The table below lists the mean nearest-neighbour distance and band gap of 13 films with (11-20) faces, all calculated with PBE in CP2K.

| crystal | crystal structure | film | mean nearest-neighbour distance (Å) | band gap (eV) |
|---|---|---|---|---|
| AlGaAsN(11-20) | P3m1 | 7.0 Å | 2.0343 | 0.875 |
| GaIn2As2P(11-20) | P3m1 | 4.2 Å | 2.4868 | 1.660 |
| Bi(11-20) | – | 12 Å, Bi at the surface | 2.9969 | 0.000 |
| SbAs(11-20) | – | 10 Å, Sb at the surface | 2.6539 | 0.000 |
| RbAsF6(11-20) | R-3 | 7.8 Å | 1.9405 | 4.761 |
| Al2GaAs2P(11-20) | P3m1 | 4.0 Å | 2.3709 | 1.952 |
| ZnHgS2(11-20) | P3m1 | 5.9 Å | 2.3597 | 1.831 |
| LaLuO3(11-20) | – | 8 Å, La at the surface | 2.1943 | 2.757 |
| Cd2SeS(11-20) | R3m | 6.4 Å | 2.5507 | 1.625 |
| KCaCO3F(11-20) | – | 8 Å, O at the surface | 1.7721 | 3.846 |
| ZnCdSeS(11-20) | P3m1 | 6.2 Å | 2.3970 | 2.031 |
| SrCaAl4Si4(11-20) | – | 8 Å, Ca at the surface | 2.5961 | 0.583 |
| LaGaCu(11-20) | – | 8 Å, Cu at the surface | 2.6812 | 0.000 |

The mean nearest-neighbour distance is largest for Bi(11-20), at 2.9969 Å, and smallest for KCaCO3F(11-20), at 1.7721 Å. In most of the table, the band gap falls as the mean nearest-neighbour distance rises, so that a larger mean nearest-neighbour distance tends to come with a smaller band gap. ZnCdSeS(11-20) and AlGaAsN(11-20) go against this. Although ZnCdSeS(11-20) has the larger mean nearest-neighbour distance of the two (2.3970 Å and 2.0343 Å), its band gap of 2.031 eV is larger than the 0.875 eV of AlGaAsN(11-20).